This table holds calculated values, not measured ones: the elastic constant C12 and longitudinal speed of sound of 11 crystals that contain aluminium, obtained with PET-MAD-S 1.6 in UPET. I did not calculate the mean atomic mass. It comes directly from the chemical formula.

```
crystal               C12 (GPa)  mean atomic mass (u)  longitudinal speed of sound (km/s)
Al3GaInSb5 (R3m)             31                    87                                4.14
AlGa4As5 (R3m)               37                    68                                4.89
TiAl2Ag (P4/mmm)             40                    52                                5.17
AlGa2AsP2 (P3m1)             44                    51                                5.82
Al2In3P5 (R3m)               48                    55                                5.48
Zr2TiAl (P4/mmm)             49                    64                                5.00
Al3Cd (P-6m2)                70                    48                                4.77
Al2Au (antifluorite)         85                    84                                4.48
YAl2InN4 (I-4)              126                    39                                7.03
Y2AlN3 (P-3m1)              137                    41                                7.32
AlRu2Mo (Heusler)           168                    81                                5.93
```

Of all the crystals here, Y2AlN3 has the highest longitudinal speed of sound (7.32 km/s), while Al3GaInSb5 has the lowest (4.14 km/s). Crystals with a higher longitudinal speed of sound mostly have a lower mean atomic mass. AlRu2Mo and Al3Cd go against this: with 5.93 km/s against 4.77 km/s, AlRu2Mo has the higher longitudinal speed of sound, while its mean atomic mass (81 u) is higher than that of Al3Cd (48 u). AlGa2AsP2 and AlRu2Mo have nearly the same longitudinal speed of sound, 5.82 km/s and 5.93 km/s, but clearly different mean atomic masses: 51 u and 81 u.